This table holds calculated values for 8 crystals of space group Cm. It gives their band gaps. LDA in SIESTA was used. All structures had been relaxed with rev-vdW-DF2 first. That is a different method from the one used here. The mean atomic mass is not a calculated result. It follows from the formula.

| crystal | mean atomic mass (u) | band gap (eV) |
|---|---|---|
| GePbO2 | 77.96 | 1.43 |
| MnNiI2Cl2 | 73.06 | 0.00 |
| ZnSn7O8 | 64.02 | 0.38 |
| MnBeSbCl | 55.29 | 0.00 |
| MnBeAsCl | 43.58 | 0.00 |
| MgZn3O4 | 35.56 | 0.00 |
| MnBePCl | 32.59 | 0.24 |
| AlB5N6 | 13.76 | 2.52 |

The 4 crystals that contain chlorine have a mean band gap of 0.06 eV. The others have a mean of 1.08 eV. The mean atomic mass varies without a clear pattern as the band gap changes.